Below, 12 films with (10-10) faces with their surface energy and maximum atomic spin moment, each value calculated at the PBEsol level in GPAW.

```
crystal         crystal structure    film  surface energy (J/m²)  max. spin moment of an atom (μB)
CrF3(10-10)                  R-3c   4.3 Å                   0.55                               2.7
CoRh(10-10)                  R-3m   4.5 Å                   2.58                               1.9
CrPtTe4(10-10)              P-3m1   6.9 Å                   0.67                               2.7
CoAg(10-10)                  R-3m   4.6 Å                   1.42                               1.9
MnInCu4(10-10)             P6_3mc   8.4 Å                   1.56                               3.8
CoNi(10-10)                  R-3m   3.5 Å                   2.79                               1.9
MnBi(10-10)             NiAs type  14.6 Å                   0.85                               3.4
VPtSi(10-10)             P6_3/mmc  10.9 Å                   1.90                               0.5
Be2Fe(10-10)             P6_3/mmc   7.2 Å                   3.51                               2.2
FeCo(10-10)                  R-3m   5.7 Å                   2.78                               2.8
NiCu(10-10)                  R-3m   3.6 Å                   2.33                               0.6
K2RhF6(10-10)               P-3m1   9.9 Å                   0.20                               0.7
```

Of all entries, MnInCu4(10-10) has the largest maximum atomic spin moment, at 3.8 μB. VPtSi(10-10) has the smallest, at 0.5 μB. Surface energy and maximum atomic spin moment show no clear relation in this table.